Below are 16 crystals of space group I4/mmm with their formation energy and net spin moment per atom. All values were calculated in VASP at the PBEsol level.

| crystal | formation energy (eV/atom) | net moment per atom (μB) |
|---|---|---|
| TiMn2Ga5 | -0.30 | 0.591 |
| Co3N2 | 0.10 | 0.138 |
| Eu3In2O5F2 | -2.50 | 1.726 |
| ErNi2B2C | -0.52 | 0.418 |
| CrCd2O4 | -1.30 | 0.000 |
| Gd2SeO2 | -3.13 | 2.800 |
| FePb2N2 | 0.59 | 0.644 |
| Mn4CdP4S | 0.01 | 1.182 |
| Eu2HgTe2Se | -1.16 | 2.228 |
| Sc5MnAl2C2 | -0.49 | 0.270 |
| Sr3Fe2Br2O5 | -2.16 | 0.616 |
| Mn3Hg2O5 | -1.00 | 1.083 |
| AlFe2Mo | -0.24 | 0.000 |
| Ba2La2MnO6 | -2.71 | 0.362 |
| Fe2Ni5Pd | -0.04 | 1.162 |
| Mn3Zn | 0.09 | 0.539 |

The formation energy does not follow the net spin moment per atom in any obvious way across these crystals.

Caution: some of these crystals exist only on paper, and the calculations cannot tell which of them can be made.